**Calculated density of states near the Fermi level and maximum atomic spin moment of point defects in crystals that contain cobalt**

Here we collect 7 point defects in crystals that contain cobalt. For each one the table gives the density of states near the Fermi level and maximum atomic spin moment, calculated with MS2 using VASP 6.6.1. Structure relaxation was done beforehand, using PBEsol.

```
crystal	crystal structure	defect	DOS within 0.4 eV of the Fermi level (states/eV per atom)	max. spin moment of an atom (μB)
CoNiSi2	Pmm2	Ni vacancy, cell of 31 atoms	0.275	0.513
CoNiB	Fmmm	Ni vacancy, −2.4% biaxial strain in the (100) plane, cell of 23 atoms	0.626	1.177
AlCoNiRu	F-43m	Al-on-Ni antisite, cell of 32 atoms	0.634	1.307
Co3Sn2S2	R-3m	S vacancy, cell of 27 atoms	0.357	1.424
TaNbCo4	F-43m	Co-on-Nb antisite, cell of 24 atoms	0.914	1.660
Fe2Co3Cu3	P-4m2	16.7% Ni	0.590	2.826
FeCoNiPd	Pmmm	25% Au	0.422	3.078
```

In this table there is no clear relation between maximum atomic spin moment and density of states near the Fermi level.